Results for crystals that contain copper: formation energy and shear modulus

Listed below are the formation energy and shear modulus of 12 crystals that contain copper. The numbers come from calculations with MACE-MPA-0 as the method and MACE as the code.

| crystal | structure | formation energy (eV/atom) | shear modulus (GPa) |
|---|---|---|---|
| MgTiCu2O4 | C2/m | −2.1216 | 52.66 |
| MgCu3O4 | P-43m | −1.0718 | 15.66 |
| Al2CuPt | P2_1 | −0.6604 | 52.94 |
| GaCuTeSe | Cc | −0.3949 | 23.39 |
| GaInCu2Pd2 | P-6m2 | −0.2904 | 34.42 |
| Al5NiCu2Ag2 | Cm | −0.1988 | 45.24 |
| Mg2ZnCu3 | R-3m | −0.1764 | 41.50 |
| Al3Cu | P4/mmm | −0.0904 | 26.80 |
| Cu2AgSn | Pmm2 | 0.0608 | 25.01 |
| InCuAg2 | Pmm2 | 0.0661 | 20.94 |
| Co3Cu | C2/m | 0.1021 | 88.25 |
| CoCu | WC type | 0.1497 | 59.22 |

In these data the shear modulus does not follow the formation energy in any evident way. The formation energy spans from −2.1216 eV/atom for MgTiCu2O4 to 0.1497 eV/atom for CoCu.